Calculations with GLLB-SC in GPAW gave the band gap, effective electron mass and effective hole mass of 10 crystals that contain hafnium, which are collected in this table. Before these calculations, all structures had been relaxed with r2SCAN. No calculation was needed for the mean atomic mass, which followed from the formula.

\begin{tabular}{lrrrr}
\hline
crystal & band gap (eV) & electron mass (mₑ) & mean atomic mass (u) & hole mass (mₑ) \\
\hline
HfGe5N8 (R-3m) & 2.0 & 0.178 & 46.7 & 0.479 \\
HfGe2N4 (spinel) & 4.1 & 0.823 & 54.3 & 0.843 \\
Hf3N4 (I-43d) & 3.7 & 0.601 & 84.5 & 1.401 \\
HfSiO4 (P-42\_1m) & 6.1 & 2.418 & 45.1 & 2.744 \\
HfSnSO2 (P4/mmm) & 1.4 & 0.168 & 72.3 & 0.157 \\
HfTiGe2O8 (C2/m) & 3.5 & 0.568 & 41.6 & 2.841 \\
Hf2SiGeO8 (Cmm2) & 5.3 & 0.606 & 48.8 & 2.112 \\
HfZnN2 (R-3m) & 3.1 & 0.591 & 68.0 & 0.640 \\
MgHfSe3 (R-3) & 2.4 & 0.968 & 87.9 & 0.449 \\
ZrHfO4 (I-4m2) & 7.2 & 0.815 & 55.6 & 1.312 \\
\hline
\end{tabular}

The calculated effective hole mass was largest for HfTiGe2O8 (2.841 mₑ) and smallest for HfSnSO2 (0.157 mₑ). Crystals with a larger band gap mostly had a larger effective hole mass as well.

The tendency did not hold for ZrHfO4 and HfTiGe2O8. ZrHfO4 had a band gap of 7.2 eV and an effective hole mass of 1.312 mₑ, while HfTiGe2O8 had 3.5 eV and 2.841 mₑ, so the larger band gap came with the smaller effective hole mass. Averaged over the 5 crystals that contain oxygen, the effective hole mass was 1.833 mₑ. For the rest it was 0.762 mₑ.